Crystals of two elements: band gaps

We ran r2SCAN calculations in VASP 6.6.1 for 14 crystals of two elements, and the table gives their band gaps. Before these calculations, the structures were relaxed with rVV10. The mean atomic mass is not a result of the calculations. It follows directly from the formula.

| crystal | structure | band gap (eV) | mean atomic mass (u) |
|---|---|---|---|
| BN | P-6m2 | 4.909 | 12.41 |
| SiP | C2/m | 1.138 | 29.53 |
| MgCl2 | CdI2 type | 6.178 | 31.74 |
| MoS2 | P6_3/mmc | 0.991 | 53.36 |
| TiSe2 | P-3m1 | 0.000 | 68.60 |
| CrSe2 | P-3m1 | 0.000 | 69.98 |
| SnS | Pnma | 1.225 | 75.38 |
| WS2 | P6_3/mmc | 1.125 | 82.65 |
| NbSe2 | P-3m1 | 0.000 | 83.62 |
| MoSe2 | P6_3/mmc | 0.948 | 84.63 |
| PbO | P4/nmm | 1.582 | 111.60 |
| WSe2 | P6_3/mmc | 1.102 | 113.93 |
| PbBr2 | P6_3mc | 2.892 | 122.34 |
| PbI2 | P6_3mc | 2.563 | 153.67 |

For these crystals, the band gap and the mean atomic mass show no evident connection. For the 5 crystals that contain selenium, the mean band gap is 0.410 eV. For all other crystals it is 2.511 eV.